The following table contains calculated maximum atomic spin moment and formation energy for 13 crystals that contain barium. The calculations were done with PBE+U in VASP.

| crystal | structure | max. spin moment of an atom (μB) | formation energy (eV/atom) |
|---|---|---|---|
| Ba2EuGd4O9 | R3 | 6.85 | -3.496 |
| BaGd2PbO5 | P4/mbm | 6.84 | -2.809 |
| Ba2GdMoO6 | P-1 | 6.83 | -3.075 |
| Ba2MnAlF9 | P2_1 | 4.66 | -3.841 |
| Ba2MnGe2O7 | P-42_1m | 4.58 | -2.633 |
| Ba2AlFeO5 | Imma | 4.22 | -2.840 |
| Ba2CrFeO5 | Cc | 4.16 | -2.423 |
| BaFe2As2O8 | R-3 | 3.79 | -1.933 |
| Ba4FeRe2O12 | C2/m | 3.75 | -2.686 |
| BaCr2F8 | I422 | 2.95 | -3.143 |
| Ba2VCrO6 | Fm-3m | 2.85 | -2.789 |
| Ba2Sr3Cr5O15 | P4mm | 2.36 | -2.546 |
| Ba4Zr3VO12 | P4/mmm | 1.00 | -3.512 |

In this table I see no clear relation between the maximum atomic spin moment and the formation energy. BaFe2As2O8 has the highest formation energy in the table, at -1.933 eV/atom, while the lowest formation energy, -3.841 eV/atom, belongs to Ba2MnAlF9. Averaged over the 4 crystals that contain iron, the formation energy is -2.470 eV/atom. For the remaining crystals, the mean is -3.094 eV/atom.